## Computed longitudinal speed of sound, bulk modulus and transverse speed of sound of crystals of space group Pm

The table lists longitudinal speed of sound, bulk modulus and transverse speed of sound for 9 crystals of space group Pm. I calculated all values with PET-MAD-S 1.6 in UPET 0.3.1.

| crystal | longitudinal speed of sound (km/s) | bulk modulus (GPa) | transverse speed of sound (km/s) |
|---|---|---|---|
| Cu6MoSnS8 | 4.8 | 76.65 | 2.3 |
| Ti3VSi4 | 8.0 | 147.82 | 4.8 |
| Ti3TaSi4 | 6.8 | 149.99 | 4.1 |
| Ti3NbSi4 | 7.7 | 149.41 | 4.6 |
| Si10GeSn | 6.9 | 80.64 | 4.0 |
| AlGa5As3N3 | 5.8 | 106.39 | 3.2 |
| Pt3IrSi4 | 4.7 | 167.40 | 2.5 |
| Sc6AlIn3N10 | 8.1 | 200.26 | 4.8 |
| ZnCd3TeSe2S | 3.7 | 49.15 | 1.8 |

A higher longitudinal speed of sound tends to go with a higher transverse speed of sound, though not in every case. Cu6MoSnS8 and Pt3IrSi4 go against this. Cu6MoSnS8 has the higher longitudinal speed of sound (4.8 km/s against 4.7 km/s), yet its transverse speed of sound is lower: 2.3 km/s against 2.5 km/s. Averaged over the 3 crystals that contain titanium, the transverse speed of sound is 4.5 km/s. For the others it is 3.1 km/s.